Computed density and effective hole mass of selected crystals of space group Fm-3m

The table below lists the density and effective hole mass of 12 crystals of space group Fm-3m. All values were calculated with PBEsol in VASP 6.6.1.

```
crystal     density (g/cm³)  hole mass (mₑ)
Rb2TlBiCl6              3.7           0.174
Ba2TaAsO6               7.4           0.326
LaPb2PO6                8.6           0.441
Cs3Bi                   5.2           0.617
ZnAg6Cl8                5.2           0.656
MgAg6Cl8                5.0           0.657
CdAg6Cl8                5.4           0.660
Cs2LiAlH6               3.5           0.709
K3PCl6                  2.0           1.355
Na6BrClO2               2.6           1.480
KNa2BiF6                3.3           1.701
Cs2NaSbCl6              3.4           2.056
```

Looking down the table, one sees that the effective hole mass mostly runs opposite to the density: crystals with a higher density usually have a smaller effective hole mass. A comparison of CdAg6Cl8 with Rb2TlBiCl6 runs against this tendency: CdAg6Cl8 has a higher density (5.4 g/cm³ against 3.7 g/cm³), and yet its effective hole mass, 0.660 mₑ, is larger than the 0.174 mₑ of Rb2TlBiCl6.

The largest effective hole mass in the table belongs to Cs2NaSbCl6, with 2.056 mₑ, and the smallest effective hole mass to Rb2TlBiCl6, with 0.174 mₑ. Averaged over the 3 crystals that contain sodium, the effective hole mass is 1.746 mₑ. For the others, the mean is 0.622 mₑ.